Calculated minimum direct gap and formation energy for crystals that contain arsenic

We calculated minimum direct gap and formation energy for 11 crystals that contain arsenic. The method was PBEsol, and the program was Quantum ESPRESSO.

```
crystal,structure,minimum direct gap (eV),formation energy (eV/atom)
AlGa2In2As5,Imm2,0.18,-0.27
AlGa3InAs5,Imm2,0.36,-0.30
AlGa2As2P,C2,1.22,-0.38
Ga3AsP2,P-4m2,1.25,-0.37
Al3In3AsP5,P3m1,0.84,-0.34
SrAsH,R3m,1.49,-0.74
Na3As2PBr2,Fmm2,0.85,-0.61
PdAs2,C2/c,0.46,-0.27
AlIn7AsP7,Pm,0.57,-0.24
Ga5As3N2,C2,0.29,-0.27
Na3AsS4,I-42m,2.24,-0.70
```

On the whole, the formation energy drops as the minimum direct gap rises. One exception involves Ga3AsP2 and Na3As2PBr2. Of the two, Ga3AsP2 has the larger minimum direct gap, 1.25 eV to 0.85 eV. Its formation energy, at −0.37 eV/atom, is higher than the −0.61 eV/atom of Na3As2PBr2. Of all entries, AlIn7AsP7 has the highest formation energy (−0.24 eV/atom). SrAsH has the lowest (−0.74 eV/atom).